## Calculated lattice parameter c, longitudinal speed of sound and Poisson's ratio of crystals of space group Cmc2_1 that contain phosphorus

Below are the lattice parameter c, longitudinal speed of sound and Poisson's ratio of 7 crystals of space group Cmc2_1 that contain phosphorus. All values come from calculations with SevenNet-l3i5 in SevenNet 0.13.0.

```
crystal   c (Å)  longitudinal speed of sound (km/s)  Poisson's ratio
B3AsP2    5.405                                 8.3           0.2622
MoP2      5.051                                 6.5           0.3357
Si2P2O    5.827                                 5.2           0.1400
BaSrZnP2  7.493                                 4.1           0.3114
BaSrCuP2  7.217                                 4.0           0.2787
BaSrCdP2  7.498                                 3.9           0.2816
BaSrHgP2  7.303                                 3.4           0.2859
```

In general, a larger lattice parameter c goes with a lower longitudinal speed of sound in this table. Compare B3AsP2 and MoP2. Although the lattice parameter c of B3AsP2 is larger (5.405 Å against 5.051 Å), its longitudinal speed of sound (8.3 km/s) is higher than the 6.5 km/s of MoP2. For BaSrZnP2 7.493 Å, BaSrCdP2 7.498 Å, BaSrHgP2 7.303 Å, which differ only in one element taken further down its group, the lattice parameter c shows no steady trend.